**A table of point defects in crystals that contain niobium with their outward shift of the neighbours and maximum shift of a host atom**

The following table holds 12 point defects in crystals that contain niobium. For each of them the outward shift of the neighbours and maximum shift of a host atom were calculated with SevenNet-l3i5, and the program used was SevenNet.

```json
[
  {"crystal": "NbSiC2", "crystal structure": "R3m", "defect": "Nb vacancy, cell of 27 atoms", "mean outward shift of neighbours (Å)": 0.14, "max. shift of a host atom (Å)": 0.17},
  {"crystal": "NbP", "crystal structure": "WC type", "defect": "P vacancy, cell of 35 atoms", "mean outward shift of neighbours (Å)": 0.00, "max. shift of a host atom (Å)": 0.03},
  {"crystal": "NbAlN2", "crystal structure": "R-3m", "defect": "N vacancy, cell of 27 atoms", "mean outward shift of neighbours (Å)": 0.05, "max. shift of a host atom (Å)": 0.11},
  {"crystal": "K2TaNbO6", "crystal structure": "Pm", "defect": "O vacancy (site 3 of 5), cell of 29 atoms", "mean outward shift of neighbours (Å)": 0.31, "max. shift of a host atom (Å)": 0.32},
  {"crystal": "Ta2Nb4AsP5", "crystal structure": "Cm", "defect": "P vacancy (site 4 of 5), cell of 35 atoms", "mean outward shift of neighbours (Å)": 0.01, "max. shift of a host atom (Å)": 0.09},
  {"crystal": "TiNb3N4", "crystal structure": "P-6m2", "defect": "Nb vacancy (site 2 of 2), cell of 31 atoms", "mean outward shift of neighbours (Å)": 0.10, "max. shift of a host atom (Å)": 0.17},
  {"crystal": "NbWTe4", "crystal structure": "–", "defect": "Nb vacancy, sheet, cell of 35 atoms", "mean outward shift of neighbours (Å)": 0.07, "max. shift of a host atom (Å)": 0.67},
  {"crystal": "HfNbS4", "crystal structure": "–", "defect": "Nb-on-Hf antisite, sheet, cell of 36 atoms", "mean outward shift of neighbours (Å)": -0.03, "max. shift of a host atom (Å)": 0.15},
  {"crystal": "K3TaNb2O9", "crystal structure": "P4mm", "defect": "K vacancy (site 1 of 3), cell of 29 atoms", "mean outward shift of neighbours (Å)": 0.01, "max. shift of a host atom (Å)": 0.06},
  {"crystal": "TaNbCN", "crystal structure": "P-6", "defect": "Nb vacancy (3-fold site), cell of 35 atoms", "mean outward shift of neighbours (Å)": 0.15, "max. shift of a host atom (Å)": 0.15},
  {"crystal": "Nb2PtIrMo4", "crystal structure": "Pm", "defect": "Nb vacancy (site 1 of 2), cell of 31 atoms", "mean outward shift of neighbours (Å)": -0.04, "max. shift of a host atom (Å)": 0.21},
  {"crystal": "TiNbSi4", "crystal structure": "Amm2", "defect": "Si vacancy (site 2 of 4), cell of 29 atoms", "mean outward shift of neighbours (Å)": -0.06, "max. shift of a host atom (Å)": 0.18}
]
```

The maximum shift of a host atom ranges from 0.03 Å for the P vacancy in NbP up to 0.67 Å for the Nb vacancy in NbWTe4. The maximum shift of a host atom and the outward shift of the neighbours do not appear to be related in any clear way here.